For 6 crystals that contain selenium, the heat capacity at 300 K, volume per atom and Grüneisen parameter are given in the following table. The values were obtained from calculations with PBEsol in VASP.

| crystal | structure | isobaric heat capacity at 300 K (J/(K·mol of atoms)) | volume per atom (Å³) | Grüneisen parameter at 300 K |
|---|---|---|---|---|
| HgCdSe2 | R3m | 24.2 | 28.63 | 0.412 |
| ZnIn2Se4 | I-4 | 24.0 | 26.51 | 0.585 |
| TeSe5 | C2 | 24.7 | 25.37 | 1.048 |
| MgZnSe2 | P-4m2 | 23.4 | 24.24 | 0.600 |
| HfGeSe | P4/nmm | 24.0 | 18.27 | 1.633 |
| IrAsSe | P2_13 | 23.1 | 17.50 | 1.453 |

For HgCdSe2, the volume per atom is largest in the table, at 28.63 Å³. For IrAsSe, it is smallest, at 17.50 Å³. As a rule, crystals with a larger Grüneisen parameter are seen to have a smaller volume per atom, although there are exceptions. An exception to this tendency is formed by TeSe5 and MgZnSe2. The Grüneisen parameter of TeSe5 is larger (1.048 against 0.600), yet its volume per atom (25.37 Å³) is larger than that of MgZnSe2 (24.24 Å³).